# Crystals that contain carbon: transverse speed of sound, shear modulus, mean nearest-neighbour distance and formation energy

The table lists the transverse speed of sound, shear modulus, mean nearest-neighbour distance and formation energy of 10 crystals that contain carbon. The values were calculated with PET-MAD-S 1.6 in UPET 0.3.1.

```json
[
  {"crystal": "ZrTa4C5 (C2/m)", "transverse speed of sound (km/s)": 3.422, "shear modulus (GPa)": 148.44, "mean nearest-neighbour distance (Å)": 2.234, "formation energy (eV/atom)": -0.806},
  {"crystal": "Si5GePbC5 (Cm)", "transverse speed of sound (km/s)": 4.558, "shear modulus (GPa)": 105.81, "mean nearest-neighbour distance (Å)": 1.959, "formation energy (eV/atom)": 0.371},
  {"crystal": "NbWSiC (Pmm2)", "transverse speed of sound (km/s)": 3.210, "shear modulus (GPa)": 99.60, "mean nearest-neighbour distance (Å)": 2.314, "formation energy (eV/atom)": -0.118},
  {"crystal": "SiGe4C7 (Cm)", "transverse speed of sound (km/s)": 3.621, "shear modulus (GPa)": 60.58, "mean nearest-neighbour distance (Å)": 1.745, "formation energy (eV/atom)": 0.828},
  {"crystal": "NbV2CN2 (Pm)", "transverse speed of sound (km/s)": 4.909, "shear modulus (GPa)": 151.11, "mean nearest-neighbour distance (Å)": 1.964, "formation energy (eV/atom)": -0.836},
  {"crystal": "Hf2Ti2CN3 (Cm)", "transverse speed of sound (km/s)": 4.044, "shear modulus (GPa)": 159.03, "mean nearest-neighbour distance (Å)": 2.181, "formation energy (eV/atom)": -1.769},
  {"crystal": "ScAuC (P6_3mc)", "transverse speed of sound (km/s)": 2.091, "shear modulus (GPa)": 40.68, "mean nearest-neighbour distance (Å)": 2.353, "formation energy (eV/atom)": 0.025},
  {"crystal": "Si4PbC5 (R3m)", "transverse speed of sound (km/s)": 4.891, "shear modulus (GPa)": 127.24, "mean nearest-neighbour distance (Å)": 1.909, "formation energy (eV/atom)": 0.201},
  {"crystal": "TaNbC (P31m)", "transverse speed of sound (km/s)": 3.045, "shear modulus (GPa)": 105.75, "mean nearest-neighbour distance (Å)": 2.180, "formation energy (eV/atom)": -0.659},
  {"crystal": "Si4Ge4PbC (Cm)", "transverse speed of sound (km/s)": 3.057, "shear modulus (GPa)": 47.88, "mean nearest-neighbour distance (Å)": 2.247, "formation energy (eV/atom)": 0.270}
]
```

The transverse speed of sound of NbV2CN2 is 4.909 km/s. This is the highest value in the table. The transverse speed of sound of ScAuC is the lowest, at 2.091 km/s. Most crystals with a higher transverse speed of sound also show a higher shear modulus. Si5GePbC5 and ZrTa4C5 are an exception. Si5GePbC5 has the higher transverse speed of sound (4.558 km/s against 3.422 km/s). Yet its shear modulus is lower, at 105.81 GPa against 148.44 GPa. An additional exception involves SiGe4C7 and TaNbC. SiGe4C7 has a higher transverse speed of sound, with 3.621 km/s against 3.045 km/s for TaNbC. Its shear modulus of 60.58 GPa is nevertheless lower than the 105.75 GPa of TaNbC. TaNbC and Si4Ge4PbC show how the shear modulus can differ at a similar transverse speed of sound. The transverse speed of sound is 3.045 km/s and 3.057 km/s. The shear modulus is 105.75 GPa and 47.88 GPa.

Some of these crystals exist only on paper. Calculations of this kind do not show which of them can be made.